### Calculated densities of states near the Fermi level of crystals of three elements

The table below collects the calculated densities of states near the Fermi level of 15 crystals of three elements, obtained with PBE in GPAW. The structures used here had been relaxed beforehand with PBEsol. Mean atomic masses are taken from the formula rather than from the calculations.

<table>
<tr><th>crystal</th><th>mean atomic mass (u)</th><th>DOS within 0.2 eV of the Fermi level (states/eV per atom)</th></tr>
<tr><td>NbCo4Mo (F-43m)</td><td>71</td><td>1.796</td></tr>
<tr><td>NbCo6W (P-6m2)</td><td>79</td><td>0.950</td></tr>
<tr><td>Y3Si2F (P-4m2)</td><td>57</td><td>0.756</td></tr>
<tr><td>CsTi2P2 (I4/mmm)</td><td>58</td><td>0.609</td></tr>
<tr><td>TiWO4 (Cmmm)</td><td>49</td><td>0.593</td></tr>
<tr><td>HfTiGe2 (Cmmm)</td><td>93</td><td>0.475</td></tr>
<tr><td>CdNi3P (Pm-3m)</td><td>64</td><td>0.444</td></tr>
<tr><td>HfTiSi (R3m)</td><td>85</td><td>0.433</td></tr>
<tr><td>LaIrSi3 (I4mm)</td><td>83</td><td>0.324</td></tr>
<tr><td>ZrNiSi2 (Pmn2_1)</td><td>52</td><td>0.282</td></tr>
<tr><td>AgAuSn (I4mm)</td><td>141</td><td>0.270</td></tr>
<tr><td>Ag2AuSn (Ama2)</td><td>133</td><td>0.268</td></tr>
<tr><td>PdPt3Ge4 (Pm)</td><td>123</td><td>0.261</td></tr>
<tr><td>Si2GeC (Pm)</td><td>35</td><td>0.163</td></tr>
<tr><td>B3PN2 (P3m1)</td><td>15</td><td>0.053</td></tr>
</table>

Judging from this table, the mean atomic mass says little about the density of states near the Fermi level. At the top of the range in density of states near the Fermi level stands NbCo4Mo with 1.796 states/eV per atom, while B3PN2, with 0.053 states/eV per atom, sits at the bottom.